We calculated the elastic constant C44, elastic constant C12 and elastic constant C33 of 14 crystals that contain gold with PET-OMat-S. The calculations were run in UPET. The results are in the table. Not all of these crystals may be possible to make. Calculations like these cannot tell. Some exist only on paper.

| crystal | structure | C44 (GPa) | C12 (GPa) | C33 (GPa) |
|---|---|---|---|---|
| AuIrSe2 | R-3m | 14 | 51.55 | 237.36 |
| MnBe3CdAu3 | R3 | 24 | 142.78 | 197.22 |
| Al6CoAu | P-6m2 | 5 | 166.19 | 172.56 |
| NiAuSb2 | P-3m1 | 25 | 68.50 | 162.08 |
| CuAuPdSn | P3m1 | 23 | 99.31 | 158.29 |
| Ni2AgAuPd2Sn2 | P3m1 | 21 | 79.24 | 158.28 |
| In2CuAu | P-3m1 | 26 | 67.20 | 131.10 |
| ScAuC | P6_3mc | 55 | 147.10 | 121.77 |
| Mn2CuAuAs2 | P-4m2 | 8 | 102.86 | 109.42 |
| In4CuAu | I422 | 1 | 47.80 | 79.54 |
| CdAuSn2 | P-3m1 | 7 | 36.33 | 72.46 |
| GaAuTe2 | R3m | 12 | 44.85 | 66.43 |
| In3CuAu2Sn6 | P-3m1 | 11 | 31.17 | 28.91 |
| ScAuTe2 | R3m | 2 | 28.99 | 9.48 |

- AuIrSe2 has the highest elastic constant C33 in the table, at 237.36 GPa. ScAuTe2 has the lowest elastic constant C33, at 9.48 GPa.
- In most cases, a higher elastic constant C12 goes with a higher elastic constant C33. There may be exceptions.
- Compare ScAuC with AuIrSe2. The elastic constant C12 is higher for ScAuC (147.10 GPa) than for AuIrSe2 (51.55 GPa). But the elastic constant C33 of ScAuC (121.77 GPa) is lower than that of AuIrSe2 (237.36 GPa).